**Point defects in crystals that contain lead and their defect formation energy and maximum gap near the Fermi level**

The table below lists the defect formation energy and maximum gap near the Fermi level of 16 point defects in crystals that contain lead, calculated with PBE in GPAW 26.7.0.

| crystal | crystal structure | defect | defect formation energy (eV) | max. gap near the Fermi level (eV) |
|---|---|---|---|---|
| TiPbSO2 | P4mm | Ti-on-Pb antisite, cell of 30 atoms | −2.1 | 1.34 |
| PbTe | rock salt | O interstitial, cell of 33 atoms | −0.6 | 0.65 |
| PbS | rock salt | H interstitial, cell of 33 atoms | 1.3 | 0.20 |
| Pb3TeSeS | P3m1 | Pb vacancy (next to 3 S and 3 Se), cell of 23 atoms | 2.1 | 0.66 |
| Pb4TeSeS2 | R3m | Pb vacancy (next to 6 S), cell of 31 atoms | 2.2 | 0.60 |
| Pb2SeS | R-3m | Se vacancy, cell of 27 atoms | 2.2 | 0.46 |
| Ba2TiPbO6 | Fm-3m | O vacancy, cell of 29 atoms | 2.2 | 0.84 |
| BaPbSeS | R3m | Pb interstitial, cell of 29 atoms | 2.3 | 0.66 |
| BaPbS2O8 | Pmc2_1 | O vacancy (site 6 of 6), cell of 23 atoms | 2.5 | 3.19 |
| PbIF | – | I vacancy, sheet, cell of 23 atoms | 2.6 | 2.32 |
| Ti2Pb4Sb2O13 | Imm2 | O vacancy (site 5 of 7), cell of 41 atoms | 2.8 | 0.98 |
| PbGeO3 | R3c | Pb vacancy, cell of 29 atoms | 3.6 | 0.42 |
| Si5PbC6 | P3m1 | Pb-on-Si antisite (site 5 of 5), cell of 36 atoms | 3.9 | 0.34 |
| PbClF | P4/nmm | Pb interstitial, cell of 25 atoms | 3.9 | 1.02 |
| ZrTiPb2O6 | Amm2 | O vacancy (next to 2 Ti), cell of 29 atoms | 4.4 | 1.18 |
| ZrTi2Pb3O9 | Pmm2 | O vacancy (site 2 of 6), cell of 29 atoms | 4.6 | 1.27 |

Sorting by defect formation energy does not sort the crystals by maximum gap near the Fermi level in any clear way, so the two seem unrelated in this table. Start with the extremes: the maximum gap near the Fermi level is largest for the O vacancy in BaPbS2O8, at 3.19 eV, and smallest for the H interstitial in PbS, at 0.20 eV. The 3 crystals that contain barium have a mean maximum gap near the Fermi level of 1.56 eV, the others one of 0.88 eV. These are neutral defects, and their energies refer to exchange of atoms with the pure elements.